This entry collects ionisation energy and surface energy for 8 films with (100) faces that contain oxygen. None of the values is measured: I calculated all of them in VASP with PBE.

| crystal | crystal structure | film | ionisation energy (eV) | surface energy (J/m²) |
|---|---|---|---|---|
| NbGaO4(100) | Cmmm | 9.8 Å | 6.75 | 1.81 |
| HfO2(100) | P4_2/mnm | 4.9 Å | 7.65 | 1.15 |
| SnO2(100) | rutile | 4.8 Å | 8.02 | 1.06 |
| GeSnO4(100) | P-42_1m | 9.3 Å | 7.90 | 0.86 |
| MgZnO2(100) | C2/m | 12.9 Å | 5.21 | 0.73 |
| YTaO4(100) | I-4m2 | 8.0 Å | 6.55 | 0.59 |
| ZnO(100) | P4_2/mnm | 8.4 Å | 5.63 | 0.56 |
| CdSn2O3(100) | C2/m | 9.1 Å | 4.48 | 0.45 |

I see a general tendency for the surface energy to be higher in crystals whose ionisation energy is higher. The surface energy of SnO2(100) is lower than that of NbGaO4(100) (1.06 J/m² against 1.81 J/m²), even though SnO2(100) has the higher ionisation energy (8.02 eV against 6.75 eV). Of the crystals listed, NbGaO4(100) has the highest surface energy, 1.81 J/m², and CdSn2O3(100) the lowest, 0.45 J/m².